# Crystals that contain molybdenum: computed density of states near the Fermi level, degree of spin polarisation near the Fermi level and net spin moment per atom

I calculated the density of states near the Fermi level, degree of spin polarisation near the Fermi level and net spin moment per atom of 7 crystals that contain molybdenum with r2SCAN in the unnamed code. The results are in the table. The geometries come from a prior relaxation with PBE.

```
crystal,structure,DOS within 0.2 eV of the Fermi level (states/eV per atom),degree of spin polarisation (%),net moment per atom (μB)
MoO2,rutile,0.20,100.00,0.667
Cs2MoCl6,Fm-3m,0.77,100.00,0.222
FeMoAs2,Pmn2_1,0.46,24.16,0.561
NiMo,P4/mmm,0.95,36.67,0.149
NiMoSi,half-Heusler,0.41,38.38,0.638
Ba2MoPbO6,P4/mmm,0.27,69.27,0.098
FeMo,P4/mmm,0.65,37.58,1.034
```

The density of states near the Fermi level does not follow the net spin moment per atom in any clear way in this set. FeMo has the largest net spin moment per atom in the table (1.034 μB). The smallest net spin moment per atom belongs to Ba2MoPbO6 (0.098 μB).